# Crystals of space group P4/nmm: calculated c-axis Drude plasma energy, product of resistivity and mean free path and bulk modulus

For 13 crystals of space group P4/nmm we collect here the c-axis Drude plasma energy, product of resistivity and mean free path and bulk modulus, obtained from calculations with r2SCAN in the unnamed code. The mean atomic mass is not a result of the calculations. It follows directly from the chemical formula.

| crystal | c-axis Drude plasma energy (eV) | resistivity × mean free path (×10⁻¹⁶ Ω m²) | mean atomic mass (u) | bulk modulus (GPa) |
|---|---|---|---|---|
| TaNb | 8.35 | 4.6 | 137 | 189 |
| TaRuGe | 4.42 | 11.8 | 118 | 191 |
| ZrAg | 4.19 | 13.4 | 100 | 115 |
| TaNbN | 2.68 | 9.7 | 96 | 270 |
| WSiAs | 3.66 | 12.7 | 96 | 178 |
| HfNbN | 4.27 | 12.4 | 95 | 220 |
| WSiGe | 2.89 | 50.2 | 95 | 208 |
| NbMo | 7.69 | 7.0 | 94 | 221 |
| TiRuGe | 2.96 | 22.0 | 74 | 146 |
| YTiGa | 2.09 | 18.8 | 69 | 78 |
| MoSiGe | 2.42 | 62.9 | 66 | 193 |
| NaCdSi | 2.49 | 17.8 | 54 | 36 |
| NaAlSi | 0.34 | 82.5 | 26 | 44 |

There is a general tendency for the product of resistivity and mean free path to be smaller where the c-axis Drude plasma energy is higher. One exception is ZrAg: its c-axis Drude plasma energy of 4.19 eV is higher than that of TaNbN (2.68 eV), but its product of resistivity and mean free path, 13.4 ×10⁻¹⁶ Ω m², is larger than the 9.7 ×10⁻¹⁶ Ω m² of TaNbN. Averaged over the 5 crystals that contain silicon, the product of resistivity and mean free path is 45.2 ×10⁻¹⁶ Ω m², compared with 12.5 ×10⁻¹⁶ Ω m² for the remaining ones.